**Elastic constant C13, elastic constant C33, c-axis lattice thermal conductivity at 300 K and longitudinal speed of sound for a set of crystals that contain arsenic**

This table holds 11 crystals that contain arsenic. Each row gives the elastic constant C13, elastic constant C33, c-axis lattice thermal conductivity at 300 K and longitudinal speed of sound, calculated with PBEsol in the unnamed plane-wave code.

| crystal | C13 (GPa) | C33 (GPa) | c-axis lattice thermal conductivity at 300 K (W/(m K)) | longitudinal speed of sound (km/s) |
|---|---|---|---|---|
| Zn2GeSnAs4 (I-4) | 48.3 | 97 | 14.53 | 4.519 |
| AlGa2In2As5 (I-4m2) | 48.2 | 95 | 10.64 | 4.604 |
| In2AsP (I-42d) | 48.2 | 86 | 35.08 | 4.377 |
| B7Sb2As2P3 (R3m) | 42.4 | 340 | 53.46 | 7.856 |
| Al7As6P (R3m) | 39.1 | 144 | 37.48 | 6.022 |
| AlIn4As2P3 (R3m) | 37.0 | 124 | 13.58 | 4.739 |
| Al6SbAs4P (P3m1) | 35.5 | 144 | 15.27 | 5.718 |
| In6SbAs3P2 (P3m1) | 31.2 | 110 | 6.79 | 4.073 |
| Al7Sb6As (R3m) | 30.3 | 107 | 21.80 | 4.775 |
| Ga7Sb3As4 (R3m) | 29.8 | 122 | 12.22 | 4.411 |
| In5Sb4As (R3m) | 26.3 | 83 | 8.50 | 3.587 |

The longitudinal speed of sound of B7Sb2As2P3 is 7.856 km/s. This is the highest value here. The lowest value belongs to In5Sb4As, at 3.587 km/s. The longitudinal speed of sound and the elastic constant C33 tend to rise together. A higher longitudinal speed of sound usually goes with a higher elastic constant C33.

An exception is AlGa2In2As5 against In6SbAs3P2. Its longitudinal speed of sound is higher (4.604 km/s against 4.073 km/s), yet its elastic constant C33 is lower (95 GPa against 110 GPa). The 5 crystals that contain indium have a mean longitudinal speed of sound of 4.276 km/s. The others have a mean of 5.550 km/s.